Calculated shear modulus and mean nearest-neighbour distance for crystals that contain lithium

Below you'll find the shear modulus and mean nearest-neighbour distance of 8 crystals that contain lithium. Everything was calculated in VASP 6.6.1 at the PBE level.

\begin{tabular}{lrrr}
\hline
crystal & structure & shear modulus (GPa) & mean nearest-neighbour distance (Å) \\
\hline
Li2SnTeO6 & R3 & 87.0 & 1.9721 \\
LiInO2 & P-6m2 & 45.7 & 2.1124 \\
SrLiN & P4\_2/mmc & 28.3 & 2.1932 \\
LiZnAs & half-Heusler & 40.5 & 2.5860 \\
Li2CdPt & F-43m & 11.2 & 2.7659 \\
LiMg2Ag & Heusler & 25.8 & 2.8922 \\
Na3LiBr4 & Pm-3m & 12.1 & 2.9640 \\
Li2LaGa & Heusler & 23.3 & 2.9846 \\
\hline
\end{tabular}

Shear modulus and mean nearest-neighbour distance mostly pull in opposite directions in this table. It doesn't hold for Li2LaGa compared with Li2CdPt. Its shear modulus is higher (23.3 GPa against 11.2 GPa), yet its mean nearest-neighbour distance, at 2.9846 Å, is larger than that of Li2CdPt, at 2.7659 Å. The range of shear modulus runs from 11.2 GPa for Li2CdPt up to 87.0 GPa for Li2SnTeO6.